**Computed formation energy, density, minimum direct gap and lattice parameter a for crystals of space group P6_422**

For 6 crystals of space group P6_422, the formation energy, density, minimum direct gap and lattice parameter a were calculated with PBEsol in GPAW. The values are collected in the following table.

| crystal | formation energy (eV/atom) | density (g/cm³) | minimum direct gap (eV) | a (Å) |
|---|---|---|---|---|
| ZnTe | -0.2750 | 6.41 | 0.5 | 4.2591 |
| CrSi2 | -0.4559 | 5.14 | 0.5 | 4.3756 |
| SnO2 | -1.2857 | 3.71 | 2.1 | 5.9678 |
| GeO2 | -1.5474 | 3.46 | 3.0 | 5.4086 |
| SiO2 | -2.7593 | 2.37 | 5.7 | 5.1066 |
| TiO2 | -2.9769 | 2.24 | 3.5 | 5.7147 |

The highest formation energy in the table belongs to ZnTe (-0.2750 eV/atom), the lowest to TiO2 (-2.9769 eV/atom). Arranging the crystals by formation energy gives the same sequence as arranging them by density. The formation energy rises steadily along the series SiO2 -2.7593 eV/atom, GeO2 -1.5474 eV/atom, SnO2 -1.2857 eV/atom, in which one element descends its group of the periodic table.